## Change in volume per atom and distance to the site's neighbours of point defects in crystals that contain silicon

The values in the table are computed ones: the change in volume per atom and distance to the site's neighbours of 10 point defects in crystals that contain silicon, from MACE-MPA-0 runs in MACE.

| crystal | crystal structure | defect | change in volume (%) | mean distance to neighbours (Å) |
|---|---|---|---|---|
| WMoSi2Ge2 | Amm2 | 25% Hf | 1.813 | 2.741 |
| Si | P6_3/mmc | Se-doped, cell of 36 atoms | 0.306 | 2.526 |
| Zr3SiO8 | P-43m | Ga-doped, cell of 48 atoms | 1.444 | 1.885 |
| Si3Ge5 | P3m1 | B-doped, cell of 48 atoms | -1.638 | 2.144 |
| Si3Ge | Fmm2 | As-doped, cell of 32 atoms | 0.059 | 2.461 |
| SiN2 | Pa-3 | Na-doped, cell of 48 atoms | 2.111 | 2.159 |
| SiO2 | C2 | 12.5% Al | 3.799 | 1.748 |
| LaSi2 | I4_1/amd | Al-doped, cell of 30 atoms | 0.659 | 2.441 |
| VCo4Ni3Si4 | Pm | 12.5% Cu | 0.996 | 2.574 |
| Si7Sn | P-4m2 | 3.57% Ga | 0.744 | 2.406 |

The change in volume per atom spans the range from -1.638 % for B-doped Si3Ge5 to 3.799 % for SiO2 with 12.5% Al. The distance to the site's neighbours does not follow the change in volume per atom in any clear way across these crystals. Averaged over the 3 crystals that contain germanium, the change in volume per atom is 0.078 %. For the remaining crystals the average is 1.437 %.